Table of band gaps for crystals that contain indium

Listed below are 18 crystals that contain indium with their band gaps, as obtained from LAK calculations in VASP 6.6.1. These calculations were performed on structures that had already been relaxed at the PBEsol level. The column for the mean atomic mass is derived from the chemical formula of each crystal.

```
crystal,structure,band gap (eV),mean atomic mass (u)
La2In,P6_3/mmc,0.00,131
In2Te3,P6_1,1.25,122
In2Ni,P-3m1,0.00,96
GaInSbAs,P3m1,0.00,95
MgIn2Sb,Cm,0.00,94
AlInSbAs,Pmm2,0.86,85
Zr2AlIn2CdNi4,Amm2,0.00,79
GaInHgS4,I-4,2.15,73
InFeCo2,Heusler,0.00,72
Al4InSb2As3,Cm,1.66,69
Ba2TaInO6,P4/mmm,1.14,67
KInSeO,Pmm2,0.00,62
GaInP2,Pmmn,0.00,62
Y3ScGa4In4N12,P3m1,2.07,51
Zn3AlGa2In3O12,Cm,2.18,43
InAlN2,Cmmm,2.48,42
ScInO3,R3c,3.74,42
Al4Ga3InN8,Pm,3.06,34
```

A tendency is seen for the band gap to be smaller where the mean atomic mass is higher. Against this tendency, the band gap of In2Te3 (1.25 eV) is larger than that of InFeCo2 (0.00 eV), even though the mean atomic mass of In2Te3 (122 u) is higher than that of InFeCo2 (72 u). Likewise, a higher mean atomic mass is obtained for AlInSbAs than for KInSeO (85 u against 62 u), while the band gap of AlInSbAs, at 0.86 eV, is larger than the 0.00 eV computed for KInSeO.